## Calculated density and formation energy of crystals of space group P3m1 that contain nitrogen

Using SevenNet 0.13.0 with SevenNet-0, I obtained density and formation energy for 12 crystals of space group P3m1 that contain nitrogen. These are listed in the table.

| crystal | density (g/cm³) | formation energy (eV/atom) |
|---|---|---|
| GaBPN | 4.2 | −0.33 |
| Al2GaInN4 | 5.0 | −0.76 |
| AlB3Sb2N2 | 5.3 | 0.15 |
| ZrVCN | 6.3 | −0.66 |
| In5BN6 | 6.4 | 0.15 |
| GaInN2 | 6.4 | −0.16 |
| ScGaInN3 | 6.5 | −0.55 |
| NbVCN | 6.8 | −0.55 |
| In3TlN4 | 7.6 | 0.27 |
| GaBiN2 | 8.1 | 0.23 |
| HfCuN2 | 9.4 | −0.71 |
| TaW2MoN4 | 13.8 | −0.47 |

I see no clear relation between the density and the formation energy in this table. Among the entries, 3 crystals contain boron. Their mean density comes to 5.3 g/cm³, while the remaining crystals give 7.8 g/cm³.